**On the change in volume per atom, distance to the site's neighbours and density of states near the Fermi level of point defects in crystals that contain gallium**

Each of the 6 point defects in crystals that contain gallium in the table has been treated with PBE in Quantum ESPRESSO, and the change in volume per atom, distance to the site's neighbours and density of states near the Fermi level given there are the results of these calculations.

```json
[
  {"crystal": "Nb3Ga", "crystal structure": "Pm-3n", "defect": "12.5% Al", "change in volume (%)": -0.12, "mean distance to neighbours (Å)": 2.893, "DOS within 0.4 eV of the Fermi level (states/eV per atom)": 1.28},
  {"crystal": "GaIn4Te5", "crystal structure": "R-3m", "defect": "6.67% Br", "change in volume (%)": 0.67, "mean distance to neighbours (Å)": 3.242, "DOS within 0.4 eV of the Fermi level (states/eV per atom)": 0.46},
  {"crystal": "Ga", "crystal structure": "Cmce", "defect": "25% Pb, +2.4% biaxial strain in the (100) plane", "change in volume (%)": 19.32, "mean distance to neighbours (Å)": 3.000, "DOS within 0.4 eV of the Fermi level (states/eV per atom)": 0.38},
  {"crystal": "CaGaN", "crystal structure": "P4/nmm", "defect": "25% Zn", "change in volume (%)": -0.28, "mean distance to neighbours (Å)": 1.894, "DOS within 0.4 eV of the Fermi level (states/eV per atom)": 0.16},
  {"crystal": "Ga4In2As3N3", "crystal structure": "P3m1", "defect": "16.7% C", "change in volume (%)": -0.65, "mean distance to neighbours (Å)": 2.175, "DOS within 0.4 eV of the Fermi level (states/eV per atom)": 0.16},
  {"crystal": "Al3GaPN3", "crystal structure": "P3m1", "defect": "16.7% Zn", "change in volume (%)": 0.90, "mean distance to neighbours (Å)": 1.967, "DOS within 0.4 eV of the Fermi level (states/eV per atom)": 0.09}
]
```

Of the crystals listed, GaIn4Te5 with 6.67% Br has the largest distance to the site's neighbours, at 3.242 Å, and CaGaN with 25% Zn the smallest, at 1.894 Å. Where the density of states near the Fermi level is higher, the distance to the site's neighbours is usually larger too. The tendency is not without exceptions. Thus Nb3Ga with 12.5% Al has a higher density of states near the Fermi level than GaIn4Te5 with 6.67% Br (1.28 states/eV per atom against 0.46 states/eV per atom), yet its distance to the site's neighbours is smaller: 2.893 Å compared with 3.242 Å. The 3 crystals that contain nitrogen have a mean distance to the site's neighbours of 2.012 Å, compared with 3.045 Å for the rest.